Here we summarize r2SCAN calculations in VASP 6.6.1 of the formation energy and volume per atom for 6 crystals that contain silicon.

<table>
<tr><th>crystal</th><th>structure</th><th>formation energy (eV/atom)</th><th>volume per atom (Å³)</th></tr>
<tr><td>Si2Ge3Sn3</td><td>Cm</td><td>0.1584</td><td>26.50</td></tr>
<tr><td>Si7Sn</td><td>Amm2</td><td>0.0868</td><td>21.73</td></tr>
<tr><td>CoNiPtSi6</td><td>P3m1</td><td>-0.4071</td><td>13.73</td></tr>
<tr><td>CoNi3Si2</td><td>Pmc2_1</td><td>-0.4828</td><td>10.58</td></tr>
<tr><td>Ni7RuSi8</td><td>Cm</td><td>-0.4902</td><td>12.16</td></tr>
<tr><td>Zn2SiO4</td><td>Cmmm</td><td>-2.0594</td><td>9.62</td></tr>
</table>

There is a tendency for the formation energy and the volume per atom to rise together, so a higher formation energy usually comes with a larger volume per atom. Compare CoNi3Si2 and Ni7RuSi8. The formation energy is higher for CoNi3Si2 (-0.4828 eV/atom against -0.4902 eV/atom), but the volume per atom of CoNi3Si2 is smaller (10.58 Å³ against 12.16 Å³), contrary to the trend. In this table, Si2Ge3Sn3 has the highest formation energy, at 0.1584 eV/atom, and Zn2SiO4 the lowest, at -2.0594 eV/atom.